The table lists the band gaps of 6 crystals of three elements, calculated with MN15-L in VASP 6.6.1. The crystal structures come from an earlier relaxation with r2SCAN. Unlike the other columns, the mean atomic mass comes from the formula alone, not from the calculations.

| crystal | mean atomic mass (u) | band gap (eV) |
|---|---|---|
| Zr3HfO8 (I-42m) | 48.3 | 5.0 |
| VCrB2 (Cm) | 31.1 | 0.0 |
| LaAlO3 (R-3c) | 42.8 | 4.3 |
| TiV3Cr8 (P-4m2) | 51.4 | 0.0 |
| In3Sb2As (I-4m2) | 110.5 | 0.0 |
| HgCdTe2 (P3m1) | 142.1 | 0.2 |

Knowing the mean atomic mass of a crystal in this table tells us little about its band gap.